Mean nearest-neighbour distance and lattice parameter b of crystals of space group Amm2 that contain boron

Each row of the table is one of 6 crystals of space group Amm2 that contain boron, and the columns give the mean nearest-neighbour distance and lattice parameter b. These values were obtained by calculation with LDA in the unnamed plane-wave code.

| crystal | mean nearest-neighbour distance (Å) | b (Å) |
|---|---|---|
| Rh3OsB8 | 1.90 | 5.794 |
| Fe3OsB8 | 1.86 | 5.516 |
| Mo6BC3 | 2.24 | 8.617 |
| Ti6BC3 | 2.13 | 8.416 |
| V6BC3 | 2.05 | 7.885 |
| Ru3OsB8 | 1.91 | 5.670 |

The largest mean nearest-neighbour distance belongs to Mo6BC3 (2.24 Å), the smallest to Fe3OsB8 (1.86 Å). There is a tendency here, though not a strict law. A larger lattice parameter b generally goes with a larger mean nearest-neighbour distance. Not every pair follows this rule. Rh3OsB8 has a larger lattice parameter b than Ru3OsB8 (5.794 Å against 5.670 Å), yet its mean nearest-neighbour distance is smaller: 1.90 Å against 1.91 Å.